**Overview of the calculated maximum shift of a host atom, defect formation energy and outward shift of the neighbours of point defects in crystals that contain bismuth**

The maximum shift of a host atom, defect formation energy and outward shift of the neighbours of 8 point defects in crystals that contain bismuth are listed in the table below. All values were calculated with PET-OMAD-S+D3(BJ) in UPET 0.3.1.

| crystal | crystal structure | defect | max. shift of a host atom (Å) | defect formation energy (eV) | mean outward shift of neighbours (Å) |
|---|---|---|---|---|---|
| BiSb3Te6 | R3m | Te vacancy (site 6 of 6), cell of 29 atoms | 0.2 | 1.8 | -0.174 |
| BiSb3Te4S2 | R3m | S-on-Te antisite (site 3 of 4), cell of 30 atoms | 0.2 | -0.3 | -0.112 |
| Bi6TeSe5 | P3m1 | Se vacancy (site 2 of 5), cell of 35 atoms | 0.3 | 1.6 | -0.323 |
| SnBiSbTe4 | – | Bi-on-Sb antisite, sheet, cell of 28 atoms | 0.1 | -0.3 | 0.052 |
| PbBi4Te7 | P-3m1 | Pb-on-Bi antisite (site 1 of 2), cell of 36 atoms | 0.0 | -0.1 | 0.040 |
| BiSbTe2Se | R3m | Sb-on-Se antisite, cell of 35 atoms | 0.1 | 0.6 | -0.014 |
| Bi3Te2Se | P3m1 | Se-on-Bi antisite (site 6 of 6), cell of 36 atoms | 0.1 | -0.2 | -0.028 |
| BiSb3Te5Se | Cm | Te vacancy (site 2 of 5), cell of 29 atoms | 0.2 | 1.5 | -0.172 |

In most cases, the defect formation energy is lower where the outward shift of the neighbours is larger. An exception to this tendency is provided by the Pb-on-Bi antisite in PbBi4Te7 and the S-on-Te antisite in BiSb3Te4S2: the Pb-on-Bi antisite in PbBi4Te7 has the larger outward shift of the neighbours of the two (0.040 Å against -0.112 Å), yet its defect formation energy (-0.1 eV) is higher than that of the S-on-Te antisite in BiSb3Te4S2 (-0.3 eV). Only neutral defects are considered, with energies referred to the pure elements as the source and sink of atoms.